Distance to the site's neighbours and change in volume per atom in a set of point defects in crystals that contain germanium

This table reports calculated distance to the site's neighbours and change in volume per atom for 15 point defects in crystals that contain germanium. The calculations were made with GFN1-xTB in tblite.

```
crystal    crystal structure                      defect  mean distance to neighbours (Å)  change in volume (%)
Si3Ge4Sn                Amm2   C-doped, cell of 32 atoms                             2.09                -4.250
SiGe2                   C2/m   B-doped, cell of 24 atoms                             2.22                -4.107
SiGe5Sn2                P3m1   P-doped, cell of 32 atoms                             2.42                -2.059
Si5Ge2Sn3                R3m                     6.67% P                             2.43                -2.391
Si3Ge5                  P3m1  Al-doped, cell of 32 atoms                             2.50                 0.522
Si7Ge6Sn                 R3m   P-doped, cell of 42 atoms                             2.51                -0.094
Si2Ge                     Cm  Ga-doped, cell of 36 atoms                             2.51                 0.615
SiGe11                    Cm   P-doped, cell of 24 atoms                             2.52                -0.814
Si5Ge4C                I-4m2                      20% Ga                             2.55                 2.418
Si5Ge3Sn2                R3m                    11.1% As                             2.57                -0.569
Ge5Sn3                Pmc2_1                       5% As                             2.60                 0.232
SiGe                   P-3m1  Sb-doped, cell of 36 atoms                             2.64                 0.854
Si2GeSn                 P3m1                    11.1% Bi                             2.66                 0.608
Si4Ge5Sn                 R3m  Sb-doped, cell of 30 atoms                             2.68                 1.036
Si2Ge5Sn                 R3m                      25% Sb                             2.74                 2.191
```

- The distance to the site's neighbours ranges from 2.09 Å for C-doped Si3Ge4Sn to 2.74 Å for Si2Ge5Sn with 25% Sb.
- The table shows a general trend of larger changes in volume per atom in crystals with larger distances to the site's neighbours.
- The tendency does not hold for Si2GeSn with 11.1% Bi and Si5Ge4C with 20% Ga. The distance to the site's neighbours is 2.66 Å for Si2GeSn with 11.1% Bi and 2.55 Å for Si5Ge4C with 20% Ga, so it is larger for Si2GeSn with 11.1% Bi, whereas the change in volume per atom of Si2GeSn with 11.1% Bi (0.608 %) is smaller than that of Si5Ge4C with 20% Ga (2.418 %).
- With a distance to the site's neighbours of 2.55 Å, Si5Ge4C with 20% Ga is close to Si5Ge3Sn2 with 11.1% As at 2.57 Å. Their changes in volume per atom, 2.418 % and -0.569 %, are clearly different.